Comparison of crystals of space group Pm by mean nearest-neighbour distance and formation energy

Listed are 11 crystals of space group Pm together with their mean nearest-neighbour distance and formation energy. The numbers come from calculations with PBEsol, run in VASP. Unlike the other columns, the mean atomic mass comes from the formula alone and needs no calculation.

| crystal | mean nearest-neighbour distance (Å) | formation energy (eV/atom) | mean atomic mass (u) |
|---|---|---|---|
| Al2Co3Ni2Cu3 | 2.44 | 0.057 | 53.9 |
| CoRuSi | 2.34 | −0.460 | 62.7 |
| Al2Ga4SbAs5 | 2.47 | −0.283 | 69.1 |
| YSc4Al2InN8 | 2.16 | −1.483 | 34.3 |
| CoPd6PtSi8 | 2.39 | −0.641 | 69.8 |
| GaIn3As2P2 | 2.50 | −0.199 | 78.2 |
| Ni3IrSi3Ge | 2.32 | −0.566 | 65.6 |
| CdSnH2O4 | 1.42 | −1.381 | 37.1 |
| MgZnSn2Se4 | 2.57 | −0.560 | 80.4 |
| Ba2Sc4ZrNbO12 | 2.13 | −3.213 | 41.5 |
| PdPtSiGe | 2.46 | −0.605 | 100.6 |

The mean atomic mass mostly follows the mean nearest-neighbour distance. Crystals whose mean nearest-neighbour distance is larger generally show a higher mean atomic mass. The trend does not hold for Al2Co3Ni2Cu3 compared with Ni3IrSi3Ge. Although Al2Co3Ni2Cu3 has the larger mean nearest-neighbour distance, 2.44 Å against 2.32 Å, its mean atomic mass of 53.9 u is lower than the 65.6 u of Ni3IrSi3Ge. A further case is GaIn3As2P2 compared with PdPtSiGe: GaIn3As2P2 has a larger mean nearest-neighbour distance, 2.50 Å against 2.46 Å, but a mean atomic mass that is lower, 78.2 u against 100.6 u. At 2.57 Å, MgZnSn2Se4 tops the table in mean nearest-neighbour distance, while CdSnH2O4 sits at the bottom with 1.42 Å.